I calculated outward shift of the neighbours, maximum shift of a host atom and density of states near the Fermi level for 13 point defects in crystals that contain germanium with PBE, using GPAW 26.7.0. The results are collected in the table below.

\begin{tabular}{lrrrrr}
\hline
crystal & crystal structure & defect & mean outward shift of neighbours (Å) & max. shift of a host atom (Å) & DOS within 0.4 eV of the Fermi level (states/eV per atom) \\
\hline
Ge3Sn & P6\_3mc & Sn vacancy, cell of 31 atoms & -0.331 & 0.51 & 0.232 \\
Na2Al2SiGe & P4mm & Na-on-Ge antisite, cell of 24 atoms & -0.011 & 0.35 & 0.245 \\
CaBe2Ge2 & P4/nmm & Ge-on-Be antisite (5-fold site), cell of 30 atoms & 0.168 & 0.23 & 0.171 \\
TaGe2 & P6\_222 & Ge-on-Ta antisite, cell of 27 atoms & 0.046 & 0.21 & 0.339 \\
Ti2SiGe & Pmmm & Ge-on-Ti antisite (site 2 of 2), cell of 32 atoms & 0.018 & 0.20 & 0.639 \\
SiGe4Sn3 & P-43m & Si-on-Sn antisite, cell of 32 atoms & -0.182 & 0.18 & 0.066 \\
Hf3Ge2 & P4/mbm & Hf vacancy (6-fold site), cell of 29 atoms & -0.073 & 0.16 & 0.665 \\
La2SiGe & Amm2 & La vacancy (7-fold site), cell of 31 atoms & 0.042 & 0.14 & 0.798 \\
SnGeSiC & P3m1 & Sn-on-Ge antisite, cell of 36 atoms & 0.102 & 0.14 & 0.108 \\
AlGeAsSe & P4/mmm & As-on-Se antisite, cell of 32 atoms & -0.065 & 0.07 & 0.248 \\
Si7Ge & R3 & Si-on-Ge antisite, cell of 32 atoms & -0.053 & 0.06 & 0.117 \\
WSiGe & I4mm & Ge-on-Si antisite, −1\% biaxial strain in the (001) plane, cell of 27 atoms & 0.020 & 0.02 & 0.222 \\
Ge5As3 & Pm-3m & As-on-Ge antisite (next to 6 Ge), cell of 32 atoms & -0.002 & 0.01 & 0.429 \\
\hline
\end{tabular}

I see no clear relation between the maximum shift of a host atom and the outward shift of the neighbours in this table. The 3 crystals that contain tin have a mean outward shift of the neighbours of -0.137 Å. The others have a mean of 0.009 Å.